Results on formation energy, Debye temperature and shear modulus for crystals that contain oxygen

The following table gives calculated values for 9 crystals that contain oxygen. The formation energy, Debye temperature and shear modulus were computed with SevenNet-0, and all runs were performed with SevenNet.

| crystal | formation energy (eV/atom) | elastic Debye temperature (K) | shear modulus (GPa) |
|---|---|---|---|
| Hf2TiO6 (Immm) | -3.281 | 467 | 82.76 |
| HfTaNb2O8 (Pmmm) | -2.746 | 396 | 55.86 |
| Sc2Zn2O5 (P6_3/mmc) | -2.555 | 477 | 48.45 |
| MgZnSi2O6 (I222) | -2.548 | 466 | 31.70 |
| Ti2Pb2SO5 (Amm2) | -2.127 | 281 | 29.37 |
| NbSb3O10 (Cm) | -1.559 | 314 | 26.34 |
| Na2CuSi2O6 (P2_1/c) | -2.156 | 367 | 20.31 |
| SiGeSnO6 (P1) | -1.953 | 304 | 20.02 |
| La4SnPb3O4 (I4mm) | -2.182 | 162 | 15.01 |

On the whole, Debye temperature and shear modulus move in the same direction across the table, although individual crystals depart from this. This does not hold for Na2CuSi2O6 and Ti2Pb2SO5. The Debye temperature is 367 K for Na2CuSi2O6 and 281 K for Ti2Pb2SO5, while the shear modulus is 20.31 GPa and 29.37 GPa, so the shear modulus of Na2CuSi2O6 is lower.